# Calculated values of band gap, volume per atom and density of states near the Fermi level across crystals that contain iodine

For 15 crystals that contain iodine, the table reports the band gap, volume per atom and density of states near the Fermi level. All entries come from LDA calculations that we run in SIESTA.

| crystal | structure | band gap (eV) | volume per atom (Å³) | DOS within 0.2 eV of the Fermi level (states/eV per atom) |
|---|---|---|---|---|
| TaBiI | P3m1 | 0.0 | 26.106 | 0.7 |
| TaAsI | P3m1 | 0.0 | 22.666 | 0.7 |
| NbBi2SbI2 | P-6m2 | 0.0 | 28.032 | 0.7 |
| WMoSb2I2 | P-6m2 | 0.0 | 23.098 | 0.9 |
| WMoAs2I2 | P-6m2 | 0.0 | 20.613 | 0.8 |
| NbSbP2I2 | P-6m2 | 0.0 | 23.337 | 0.7 |
| Li4AsI | I4/mmm | 0.0 | 21.412 | 0.1 |
| Cs2CoAsI | Ima2 | 0.0 | 33.599 | 0.8 |
| Hg2AsI | R3m | 0.0 | 32.132 | 0.1 |
| WSbI | P-6m2 | 0.0 | 23.126 | 0.9 |
| TaSbI | P3m1 | 0.0 | 25.121 | 0.7 |
| MoAsI | R3m | 0.0 | 21.194 | 0.3 |
| MnGaSe2I | P2/m | 0.0 | 24.421 | 0.4 |
| Li2I3 | R-3c | 0.0 | 27.502 | 1.0 |
| TaAsI | P-6m2 | 0.0 | 22.021 | 0.5 |

In this set, the volume per atom does not follow the density of states near the Fermi level in any evident way. Of all entries, Cs2CoAsI shows the largest volume per atom, at 33.599 Å³, while WMoAs2I2 shows the smallest volume per atom, at 20.613 Å³. For the 3 entries that contain molybdenum, the average volume per atom comes to 21.635 Å³, while the remaining entries average 25.790 Å³. In the series TaAsI (P3m1) 22.666 Å³, TaSbI 25.121 Å³, TaBiI 26.106 Å³, one element moves down its group of the periodic table, and the volume per atom increases with every step.